# Computed minimum direct gaps for a set of crystals of space group P4mm that contain oxygen

Calculations with GLLB-SC in GPAW 26.7.0 provide the minimum direct gaps of 12 crystals of space group P4mm that contain oxygen, which are set out in the table below. The geometries were not relaxed anew here, but taken from an earlier relaxation with rev-vdW-DF2. Whereas the other quantities were calculated, the mean atomic mass is obtained directly from the formula of each crystal.

\begin{tabular}{lrr}
\hline
crystal & mean atomic mass (u) & minimum direct gap (eV) \\
\hline
PbTiO3 & 60.61 & 3.681 \\
CdPbO2 & 87.90 & 3.610 \\
MgSnO2 & 43.75 & 3.994 \\
ZnSnO2 & 54.02 & 3.132 \\
SnPb3O4 & 100.54 & 3.216 \\
CaSnO2 & 47.70 & 3.195 \\
ZnPbO2 & 76.14 & 3.636 \\
SnPbO3 & 74.78 & 3.936 \\
SnPbO2 & 89.48 & 2.643 \\
PbZrO3 & 69.28 & 4.647 \\
CdSnO2 & 65.78 & 1.910 \\
GeSnO2 & 55.83 & 2.567 \\
\hline
\end{tabular}

In this table, the mean atomic mass and the minimum direct gap do not appear to be related in any clear way. Within this set, PbZrO3 has the largest minimum direct gap, at 4.647 eV, whereas CdSnO2 has the smallest minimum direct gap, at 1.910 eV.